Point defects in crystals that contain tellurium: distance to the site's neighbours and maximum gap near the Fermi level

For 6 point defects in crystals that contain tellurium, the distance to the site's neighbours and maximum gap near the Fermi level were computed with rVV10, using VASP. The results are given in the table.

| crystal | crystal structure | defect | mean distance to neighbours (Å) | max. gap near the Fermi level (eV) |
|---|---|---|---|---|
| GeBi2Te4 | R3m | I-doped, cell of 28 atoms | 3.255 | 0.2 |
| SnPbTeSe | R3m | Bi-doped, cell of 28 atoms | 3.133 | 0.3 |
| ScGe2SbTe5 | P3m1 | Bi-doped, cell of 36 atoms | 3.066 | 0.3 |
| Ge2Sb2Te5 | P-3m1 | Hf-doped, cell of 36 atoms | 2.953 | 0.6 |
| WMoTe4 | P-3m1 | Bi-doped, cell of 36 atoms | 2.920 | 0.6 |
| W4Te3Se5 | Cm | Ta-doped, cell of 24 atoms | 2.626 | 0.7 |

The maximum gap near the Fermi level is largest for Ta-doped W4Te3Se5 (0.7 eV) and smallest for I-doped GeBi2Te4 (0.2 eV). The distance to the site's neighbours and the maximum gap near the Fermi level tend to move in opposite directions here: a larger distance to the site's neighbours usually comes with a smaller maximum gap near the Fermi level.